Here we summarize AM05 calculations in Elk 10.4.9 of the Fermi velocity and density of states near the Fermi level for 8 crystals that contain selenium. All calculations start from structures relaxed with PBEsol. The mean atomic mass is not a result of the calculations. It follows directly from the formula.

| crystal | structure | mean Fermi velocity (×10⁵ m/s) | mean atomic mass (u) | DOS within 0.2 eV of the Fermi level (states/eV per atom) |
|---|---|---|---|---|
| ScSe | rock salt | 6.670 | 61.96 | 0.59 |
| CdSnSe2 | P4/mmm | 7.338 | 97.27 | 0.20 |
| LaSe | rock salt | 6.635 | 108.94 | 0.61 |
| Cu2TeSe | P-6m2 | 6.952 | 83.42 | 0.51 |
| CuSe | P4_2/mmc | 7.652 | 71.26 | 0.34 |
| CrNiSe2 | P-3m1 | 3.312 | 67.16 | 0.67 |
| CuSe | rock salt | 8.576 | 71.26 | 0.49 |
| NiSe | NiAs type | 4.162 | 68.83 | 0.63 |

On the whole, a higher density of states near the Fermi level goes with a lower Fermi velocity, but not in every case. The trend does not hold for CuSe (rock salt) and CdSnSe2. With 0.49 states/eV per atom against 0.20 states/eV per atom, CuSe (rock salt) has the higher density of states near the Fermi level, and still its Fermi velocity, at 8.576 ×10⁵ m/s, is higher than that of CdSnSe2, at 7.338 ×10⁵ m/s.